Work function and density of states near the Fermi level of films with (10-11) faces from calculation

For 6 films with (10-11) faces, the work function and density of states near the Fermi level listed here were calculated with LDA, using CP2K 2026.2. Before these calculations, the structures were relaxed with another method, r2SCAN.

| crystal | crystal structure | film | work function (eV) | DOS within 0.2 eV of the Fermi level (states/eV per atom) |
|---|---|---|---|---|
| TiB2(10-11) | P6/mmm | 12.1 Å | 4.876 | 0.3 |
| VB2(10-11) | P6/mmm | 7.8 Å | 5.111 | 0.4 |
| ZrO(10-11) | P-62m | 7.8 Å | 3.550 | 0.4 |
| Ti(10-11) | P6/mmm | 15.9 Å | 3.897 | 1.3 |
| MoB2(10-11) | P6/mmm | 8.2 Å | 5.409 | 0.5 |
| Ag(10-11) | R-3m | 7.4 Å | 4.902 | 0.3 |

The work function ranges from 3.550 eV for ZrO(10-11) to 5.409 eV for MoB2(10-11). No clear connection between the work function and the density of states near the Fermi level appears in these data. Averaged over the 3 crystals that contain boron, the work function comes to 5.132 eV, while the others average 4.116 eV.